Using LAMMPS 22 Jul 2025, the mean nearest-neighbour distance, transverse speed of sound, maximum zone-centre phonon frequency without LO shift and Young's modulus of 16 crystals that contain cobalt were calculated with MEAM. The results are tabulated below.

| crystal | structure | mean nearest-neighbour distance (Å) | transverse speed of sound (km/s) | max. phonon at Γ, no LO shift (cm⁻¹) | Young's modulus (GPa) |
|---|---|---|---|---|---|
| CoPt | WC type | 2.68 | 2.18 | 213.10 | 200.02 |
| FeCoNi6 | Pmm2 | 2.48 | 3.12 | 299.00 | 220.04 |
| MnFe4Co3 | Pm | 2.40 | 2.83 | 310.89 | 174.07 |
| MnFe2Co2 | Fmm2 | 2.44 | 2.78 | 295.60 | 170.82 |
| FeCo8Ni3 | P-31m | 2.50 | 3.13 | 308.53 | 227.30 |
| Fe2CoNi | Imm2 | 2.52 | 2.92 | 304.83 | 190.73 |
| Mn4FeCo3 | P4/mmm | 2.45 | 2.23 | 247.41 | 112.70 |
| Mn2CoNi5 | Pmmm | 2.51 | 2.93 | 310.02 | 192.75 |
| MnFe2Co2Ni7 | Pmmm | 2.50 | 3.16 | 301.38 | 222.18 |
| MnCo2Ni | Pmm2 | 2.48 | 2.93 | 285.52 | 195.00 |
| MnFe4Co3 | Cmm2 | 2.45 | 2.89 | 301.05 | 183.56 |
| FeCo2Ni2 | I4/mmm | 2.49 | 3.14 | 418.14 | 225.59 |
| Mn2FeCo3Ni6 | Pmm2 | 2.51 | 3.02 | 305.95 | 205.59 |
| CoCu | Amm2 | 2.51 | 2.73 | 254.99 | 175.52 |
| MnCoNi6 | P4/mmm | 2.50 | 3.07 | 317.49 | 214.17 |
| MnFeCoNi | P2/m | 2.53 | 2.80 | 285.22 | 173.52 |

In general, the maximum zone-centre phonon frequency without LO shift is higher where the transverse speed of sound is higher. One exception is given by FeCoNi6 and MnFe4Co3 (Pm), with values of transverse speed of sound of 3.12 km/s and 2.83 km/s and values of maximum zone-centre phonon frequency without LO shift of 299.00 cm⁻¹ and 310.89 cm⁻¹. Here the crystal with the higher transverse speed of sound, FeCoNi6, has the lower maximum zone-centre phonon frequency without LO shift. Values of maximum zone-centre phonon frequency without LO shift of 308.53 cm⁻¹ for FeCo8Ni3 and 418.14 cm⁻¹ for FeCo2Ni2 are found, despite nearly equal values of transverse speed of sound of 3.13 km/s and 3.14 km/s. Of the listed crystals, FeCo2Ni2 has the highest maximum zone-centre phonon frequency without LO shift, at 418.14 cm⁻¹, and CoPt the lowest, at 213.10 cm⁻¹. Among the listed crystals, 10 contain nickel. Their mean maximum zone-centre phonon frequency without LO shift is 313.61 cm⁻¹, compared with 270.51 cm⁻¹ for the rest.